**Calculated mean nearest-neighbour distance, formation energy and density of crystals that contain copper**

The mean nearest-neighbour distance, formation energy and density of 12 crystals that contain copper are listed below. They were computed with VASP 6.6.1, using PBE. The mean atomic mass depends only on the formula, not on the calculations.

| crystal | structure | mean nearest-neighbour distance (Å) | formation energy (eV/atom) | mean atomic mass (u) | density (g/cm³) |
|---|---|---|---|---|---|
| InCuAu | Imma | 2.758 | −0.0592 | 125.11 | 11.46 |
| CuAg11Sn4 | Amm2 | 2.946 | −0.0055 | 107.81 | 9.40 |
| Cu2HgSnSe4 | I-4 | 2.495 | −0.2725 | 95.28 | 6.17 |
| Ni2CuSn | Pm-3m | 2.553 | −0.0300 | 74.91 | 9.17 |
| InCuO | Aem2 | 2.019 | −0.4482 | 64.79 | 6.04 |
| Cu4As2S | P4/mmm | 2.461 | 0.2246 | 62.30 | 6.02 |
| LiCuBr2 | P4/mmm | 2.722 | −0.8774 | 57.57 | 4.73 |
| CuRh2S4 | spinel | 2.323 | −0.4476 | 56.80 | 5.50 |
| CuAgF2 | P4/mmm | 2.362 | −0.8201 | 52.35 | 6.17 |
| Al8Cu3Pt | C2 | 2.534 | −0.3103 | 50.13 | 5.43 |
| Ti2AlCu | P4/mmm | 2.743 | −0.2340 | 46.57 | 5.07 |
| LaTi2CuO6 | P4/mmm | 2.091 | −2.6595 | 39.42 | 5.54 |

Crystals with a higher density mostly have a higher mean atomic mass as well. There are exceptions. LaTi2CuO6 and LiCuBr2 go against this tendency. The density of LaTi2CuO6 is higher, 5.54 g/cm³ against 4.73 g/cm³. Yet its mean atomic mass is lower, 39.42 u against 57.57 u. LiCuBr2 has the heavier atoms, yet it is the less dense of the two. The reason is the volume per atom, 20.200 Å³ for LiCuBr2 and 11.814 Å³ for LaTi2CuO6. The extra room more than makes up for the extra mass. The density averages 8.25 g/cm³ over the 3 crystals that contain tin. Over the rest it averages 6.22 g/cm³. The density of InCuAu is 11.46 g/cm³, the highest in the table. The density of LiCuBr2 is 4.73 g/cm³, the lowest.